Computed band gaps of crystals of three elements

The band gaps of 19 crystals of three elements were determined by HSE06@PBE calculations in GPAW 26.7.0 and are presented below. All calculations were performed on structures previously relaxed at the PBEsol level. The mean atomic mass requires no calculation and is obtained from the chemical formula.

```
crystal	structure	mean atomic mass (u)	band gap (eV)
Li4PH	I4_1/a	9.96	1.851
B2PN	Pmc2_1	16.65	1.677
ZnN2O6	Pa-3	21.04	5.534
LiNbO3	P4mm	29.57	3.832
MgZnO2	Ima2	30.42	3.584
LiNbN2	R-3m	31.96	1.967
MgZn2O3	Cc	33.84	3.299
Ca4PdS6	R-3c	41.74	1.305
LiTaO3	R-3c	47.18	5.170
NaTaO3	R3c	50.39	4.586
Ba2SrF6	P-3m1	52.92	8.867
Sr3GaN3	P6_3/m	53.51	1.541
CaPbF4	P2_1/m	53.88	6.226
Ga5AsP4	Cm	54.74	2.146
Ca2IN	R-3m	55.27	3.510
LuBS3	R-3c	56.39	3.254
Ga2InP3	Cm	57.86	1.908
Mg2AsI	P3m1	62.61	2.395
Ga3SbAs2	Cc	80.13	0.893
```

Within this table, no clear relation between the mean atomic mass and the band gap is apparent. Although Ba2SrF6 and Sr3GaN3 have nearly the same mean atomic mass (52.92 u and 53.51 u), their band gap differs clearly, at 8.867 eV and 1.541 eV. Among the crystals considered, Ba2SrF6 has the largest band gap (8.867 eV), while Ga3SbAs2 has the smallest (0.893 eV).